**Films that contain titanium: calculated density of states near the Fermi level and work function**

Calculated density of states near the Fermi level and work function are given below for 15 films that contain titanium. All values were obtained with PW91 using VASP 6.6.1. Structural relaxation was carried out separately, with PBEsol, before these values were calculated.

| crystal | crystal structure | film | DOS within 0.2 eV of the Fermi level (states/eV per atom) | work function (eV) |
|---|---|---|---|---|
| TiSi(010) | Cmmm | 16.5 Å | 0.643 | 3.61 |
| TiNbCu2(100) | P2/m | 9.6 Å | 1.105 | 3.82 |
| MgTi(110) | CsCl type | 7.1 Å | 1.722 | 4.16 |
| TiNiGe2(100) | Pmn2_1 | 7.7 Å | 0.615 | 4.33 |
| HfTiSi2(100) | Pmn2_1 | 3.7 Å | 0.721 | 4.17 |
| TiNbGe2(010) | Cmmm | 4.7 Å | 0.692 | 3.78 |
| ZrTiSi2(010) | Pmc2_1 | 15.4 Å | 0.633 | 3.76 |
| TiSiGe(110) | F222 | 8.4 Å | 0.565 | 4.04 |
| TiPdSi2(100) | Pmn2_1 | 7.8 Å | 0.469 | 4.45 |
| TiMnGa2(110) | Pmmm | 8.8 Å | 0.897 | 4.41 |
| TiNbGe4(110) | F222 | 8.6 Å | 0.679 | 4.11 |
| TiNiSi2(001) | Pmmn | 4.8 Å | 0.575 | 3.93 |
| TiTaSi4(010) | Amm2 | 3.5 Å | 0.974 | 4.69 |
| TiNbSi4(110) | F222 | 8.3 Å | 0.476 | 4.23 |
| TiCd(100) | P4/nmm | 8.6 Å | 1.073 | 3.84 |

The highest density of states near the Fermi level here belongs to MgTi(110) (1.722 states/eV per atom), and the lowest to TiPdSi2(100) (0.469 states/eV per atom). Knowing the work function of a crystal in this set gives little indication of its density of states near the Fermi level. Although the work function is nearly equal for MgTi(110) and HfTiSi2(100) (4.16 eV against 4.17 eV), their density of states near the Fermi level differs markedly: 1.722 states/eV per atom against 0.721 states/eV per atom. The 8 crystals that contain silicon have a mean density of states near the Fermi level of 0.632 states/eV per atom. For the remainder the mean is 0.969 states/eV per atom.